Minimum direct gap and mean nearest-neighbour distance of films that contain oxygen

Calculated minimum direct gap and mean nearest-neighbour distance for 10 films that contain oxygen follow. Method: AM05, program: SIESTA 5.4.2.

```
crystal,crystal structure,film,minimum direct gap (eV),mean nearest-neighbour distance (Å)
LaLuO3(11-20),P3m1,5.6 Å,3.342,2.17
HfO2(110),I4_1/amd,4.2 Å,3.022,1.95
RbReO4(001),I4_1/a,9.7 Å,4.237,1.95
TiSnO4(100),I-4m2,7.8 Å,2.804,1.93
Ta2O5(010),Cmmm,13.1 Å,1.879,1.93
YNbO4(001),P2/c,5.3 Å,4.032,1.93
Ta2ZnO6(001),P4_2/mnm,13.7 Å,2.441,1.92
ZnO(10-10),–,"8 Å, O at the surface",1.229,1.91
NbCuO3(100),C2/m,7.6 Å,1.523,1.84
Cu2O(111),Pn-3m,7.3 Å,0.672,1.84
```

Minimum direct gap and mean nearest-neighbour distance tend to rise together: where minimum direct gap is larger, mean nearest-neighbour distance is usually larger. The tendency does not hold for YNbO4(001) and HfO2(110). Despite a larger minimum direct gap (4.032 eV against 3.022 eV), YNbO4(001) has a smaller mean nearest-neighbour distance, 1.93 Å against 1.95 Å.